### Calculated effective electron mass and effective hole mass of crystals that contain tellurium

The following table contains calculated values of the effective electron mass and effective hole mass for 10 crystals that contain tellurium. The calculations were performed in VASP with mBJ. The geometries were taken from an earlier relaxation with r2SCAN.

| crystal | structure | electron mass (mₑ) | hole mass (mₑ) |
|---|---|---|---|
| LiAuTe4 | P2/c | 0.23 | 0.467 |
| Zn2Cd2TeSeS2 | Amm2 | 0.21 | 0.437 |
| Zn4TeSeS2 | Pm | 0.26 | 0.428 |
| Cs4TeSe5 | Cm | 0.61 | 3.635 |
| Zn3Cd5Te2Se2S4 | Cm | 0.22 | 0.460 |
| Cd4Te2SeS | P3m1 | 0.18 | 0.417 |
| Cs4Te3Se3 | P1 | 0.52 | 2.788 |
| Cd10Te8SeS | Pm | 0.17 | 0.345 |
| Zn5Te4Se | Cm | 0.17 | 0.350 |
| Zn6Te5S | P31m | 0.21 | 0.391 |

A tendency is apparent: where the effective electron mass is larger, the effective hole mass is usually larger as well. One exception is Zn4TeSeS2, compared with Zn3Cd5Te2Se2S4. Although the effective electron mass of Zn4TeSeS2 is larger (0.26 mₑ against 0.22 mₑ), its effective hole mass (0.428 mₑ) is smaller than that of Zn3Cd5Te2Se2S4 (0.460 mₑ).

For the 6 crystals in the table that contain sulfur, the mean effective hole mass amounts to 0.413 mₑ. The remaining crystals average 1.810 mₑ. At 3.635 mₑ, the effective hole mass of Cs4TeSe5 is the largest in this set. That of Cd10Te8SeS, at 0.345 mₑ, is the smallest.